# Calculated Debye temperature and elastic constant C11 of crystals of space group R-3m that contain oxygen

The table below lists the Debye temperature and elastic constant C11 of 7 crystals of space group R-3m that contain oxygen, which we calculate with rigid-ion Morse in LAMMPS. We take the mean atomic mass from the formula, not from the calculations.

| crystal | elastic Debye temperature (K) | C11 (GPa) | mean atomic mass (u) |
|---|---|---|---|
| SrMgO2 | 443 | 143 | 36 |
| Mg3ZnGe2O8 | 651 | 298 | 29 |
| ZrTiO4 | 656 | 388 | 34 |
| MgCoO2 | 687 | 299 | 29 |
| Zr4GeO10 | 710 | 451 | 40 |
| Mg4Zn3O7 | 711 | 322 | 29 |
| Zr4TiO10 | 730 | 456 | 38 |

As a rule, where the elastic constant C11 is higher, the Debye temperature is higher too. One departure is seen for ZrTiO4, whose elastic constant C11 of 388 GPa is higher than the 299 GPa of MgCoO2, while its Debye temperature of 656 K is lower than the 687 K of MgCoO2. The table places Zr4TiO10 at one end of the elastic constant C11 range, with 456 GPa, and SrMgO2 at the other, with 143 GPa. The 3 crystals that contain zirconium have a mean elastic constant C11 of 432 GPa, the others one of 266 GPa.